Sheets that contain bromine: ionisation energy and band gap

Using HSE06@PBE in GPAW, we obtain the ionisation energy and band gap of 7 sheets that contain bromine. The table below lists the results. Before these calculations, the crystal structures are relaxed with PBE+D3(BJ).

```
crystal            form  ionisation energy (eV)  band gap (eV)
YBr3           2 layers                     8.2            5.2
AuBr           2 layers                     5.8            2.5
AlBr3          3 layers                     7.7            4.9
Bi2BrClO2  single layer                     8.0            3.5
CdHgBr4    single layer                     7.8            3.3
MgBr2          2 layers                     8.1            5.9
NbIBrO     single layer                     5.8            1.6
```

The ionisation energy and the band gap largely go together: a higher ionisation energy usually comes with a larger band gap. An exception is YBr3: its ionisation energy of 8.2 eV is higher than that of MgBr2 (8.1 eV), while its band gap of 5.2 eV is smaller than that of MgBr2 (5.9 eV).